**Volume per atom, formation energy and density across a set of crystals of three elements**

Below, 9 crystals of three elements are compared by their volume per atom, formation energy and density, each calculated with PBE as implemented in VASP 6.6.1.

```
crystal              volume per atom (Å³)  formation energy (eV/atom)  density (g/cm³)
Al2NiCu (P-6m2)                    13.184                     -0.3146             5.55
HfSnS4 (I2_12_12_1)                25.291                     -0.8072             4.66
HgZnTe2 (P4/mmm)                   26.698                     -0.0681             8.10
Ta3Si5Ge (C2)                      14.950                     -0.4189             9.33
CoPdB (Fmmm)                       10.476                     -0.0009             9.31
YAl6Cu6 (Immm)                     14.697                     -0.3615             5.49
LaRu2As2 (I4/mmm)                  19.197                     -0.7609             8.49
Hf5CN4 (I4/m)                      11.839                     -1.6476            13.47
PbCO4 (I4_1md)                     16.294                     -0.8889             4.81
```

The formation energy spans from -1.6476 eV/atom for Hf5CN4 up to -0.0009 eV/atom for CoPdB. We find no consistent pattern linking the volume per atom to the formation energy in this table.

PBE usually gives volumes slightly larger than measured ones, and so densities that are slightly too low.